What follows are the calculated density, mean nearest-neighbour distance and formation energy of 16 crystals that contain magnesium. The method was PBE, and the program was VASP. No calculation was needed for the mean atomic mass. The chemical formula fixes it.

```json
[
  {"crystal": "MgIrAs2 (R3m)", "density (g/cm³)": 6.3, "mean atomic mass (u)": 91.59, "mean nearest-neighbour distance (Å)": 2.426, "formation energy (eV/atom)": -0.01},
  {"crystal": "MgZn2 (C2/m)", "density (g/cm³)": 5.1, "mean atomic mass (u)": 51.69, "mean nearest-neighbour distance (Å)": 2.767, "formation energy (eV/atom)": -0.04},
  {"crystal": "MgAg3 (Imm2)", "density (g/cm³)": 8.0, "mean atomic mass (u)": 86.98, "mean nearest-neighbour distance (Å)": 2.907, "formation energy (eV/atom)": -0.13},
  {"crystal": "Li2Mg3As2Te (P4/mmm)", "density (g/cm³)": 3.7, "mean atomic mass (u)": 45.53, "mean nearest-neighbour distance (Å)": 2.796, "formation energy (eV/atom)": -0.56},
  {"crystal": "Mg9ZnCd2O12 (C2/m)", "density (g/cm³)": 4.7, "mean atomic mass (u)": 29.21, "mean nearest-neighbour distance (Å)": 2.135, "formation energy (eV/atom)": -2.29},
  {"crystal": "MgTiTlAg (F-43m)", "density (g/cm³)": 8.1, "mean atomic mass (u)": 96.11, "mean nearest-neighbour distance (Å)": 2.944, "formation energy (eV/atom)": 0.06},
  {"crystal": "SrMg2Al2 (Cm)", "density (g/cm³)": 2.4, "mean atomic mass (u)": 38.04, "mean nearest-neighbour distance (Å)": 2.893, "formation energy (eV/atom)": -0.10},
  {"crystal": "Mg3Zn2O5 (R-3m)", "density (g/cm³)": 4.8, "mean atomic mass (u)": 28.37, "mean nearest-neighbour distance (Å)": 2.134, "formation energy (eV/atom)": -2.15},
  {"crystal": "MgCdSeS (Pmm2)", "density (g/cm³)": 3.9, "mean atomic mass (u)": 61.94, "mean nearest-neighbour distance (Å)": 2.534, "formation energy (eV/atom)": -0.97},
  {"crystal": "MgFeS2O8 (Amm2)", "density (g/cm³)": 3.2, "mean atomic mass (u)": 22.69, "mean nearest-neighbour distance (Å)": 1.574, "formation energy (eV/atom)": -1.60},
  {"crystal": "Mg2SeS (Cm)", "density (g/cm³)": 2.7, "mean atomic mass (u)": 39.91, "mean nearest-neighbour distance (Å)": 2.507, "formation energy (eV/atom)": -1.33},
  {"crystal": "MgAg4Sn (F-43m)", "density (g/cm³)": 7.9, "mean atomic mass (u)": 95.75, "mean nearest-neighbour distance (Å)": 2.931, "formation energy (eV/atom)": -0.05},
  {"crystal": "Mg4HfSiO8 (C2/m)", "density (g/cm³)": 4.7, "mean atomic mass (u)": 30.84, "mean nearest-neighbour distance (Å)": 1.913, "formation energy (eV/atom)": -2.83},
  {"crystal": "MgZnSi (P-6m2)", "density (g/cm³)": 3.7, "mean atomic mass (u)": 39.26, "mean nearest-neighbour distance (Å)": 2.576, "formation energy (eV/atom)": 0.02},
  {"crystal": "Mg3Pt3SnSb (Pmm2)", "density (g/cm³)": 10.0, "mean atomic mass (u)": 112.33, "mean nearest-neighbour distance (Å)": 2.749, "formation energy (eV/atom)": -0.43},
  {"crystal": "MgZnHg2Te2Se2 (Pmm2)", "density (g/cm³)": 6.1, "mean atomic mass (u)": 113.00, "mean nearest-neighbour distance (Å)": 2.661, "formation energy (eV/atom)": -0.47}
]
```

The mean nearest-neighbour distance is largest for MgTiTlAg (2.944 Å) and smallest for MgFeS2O8 (1.574 Å). The mean nearest-neighbour distance and the formation energy mostly move together. A larger mean nearest-neighbour distance usually comes with a higher formation energy. Li2Mg3As2Te and MgIrAs2 break the pattern. The mean nearest-neighbour distance of Li2Mg3As2Te, 2.796 Å, is larger than the 2.426 Å of MgIrAs2. Even so, its formation energy is lower: -0.56 eV/atom against -0.01 eV/atom.